The table below lists the density of states near the Fermi level and distance to the site's neighbours of 16 point defects in crystals that contain copper. All values were calculated with PBE in the unnamed code.

| crystal | crystal structure | defect | DOS within 0.4 eV of the Fermi level (states/eV per atom) | mean distance to neighbours (Å) |
|---|---|---|---|---|
| Cu5AuSn2 | Amm2 | 12.5% Pb | 0.285 | 2.928 |
| CuAgAu3Sn3 | Pm | 16.7% Cd | 0.406 | 2.907 |
| Cu3AuSn4 | C2/m | Cd-doped, cell of 32 atoms | 0.351 | 2.878 |
| Al7Co4Cu3 | P3m1 | 11.1% Cd | 0.645 | 2.838 |
| Al2CuIr | Cmme | Pb-doped, cell of 32 atoms | 0.150 | 2.828 |
| Cu2Sb | P4/nmm | Ag-doped, −1.5% biaxial strain in the (001) plane, cell of 24 atoms | 0.307 | 2.783 |
| GaCoCuAs | Pmn2_1 | Hg-doped, cell of 32 atoms | 0.450 | 2.774 |
| ScCu | CsCl type | Ta-doped, cell of 32 atoms | 0.870 | 2.691 |
| Ni2CuSn | Amm2 | Ge-doped, cell of 32 atoms | 0.610 | 2.609 |
| Al3NiCu2 | P2/m | Fe-doped, cell of 24 atoms | 0.287 | 2.522 |
| NiCu3 | Fm-3m | Mn-doped, cell of 32 atoms | 0.532 | 2.518 |
| Cu2Se | Cmcm | 25% As | 0.190 | 2.379 |
| SrCa2Cu3O6 | Cmmm | Cl-doped, cell of 24 atoms | 0.173 | 2.215 |
| Cd2Co3Cu3N2 | P-4m2 | 16.7% Mn | 0.629 | 1.894 |
| La2CuO4 | Cmce | 12.5% N | 0.285 | 1.882 |
| Cu4SiGeO8 | I-4 | 12.5% N | 0.343 | 1.806 |

- Sorting by density of states near the Fermi level does not put the distance to the site's neighbours values into any recognisable order.
- A mean distance to the site's neighbours of 1.968 Å is found for the 3 crystals that contain oxygen, compared with 2.658 Å for all others.
- With a density of states near the Fermi level of 0.287 states/eV per atom for Fe-doped Al3NiCu2 and 0.285 states/eV per atom for La2CuO4 with 12.5% N, the two crystals are almost alike in this respect, yet their distance to the site's neighbours differs markedly, 2.522 Å compared with 1.882 Å.
- No crystal here exceeds Cu5AuSn2 with 12.5% Pb in distance to the site's neighbours, which reaches 2.928 Å, and none falls below Cu4SiGeO8 with 12.5% N, which comes to 1.806 Å.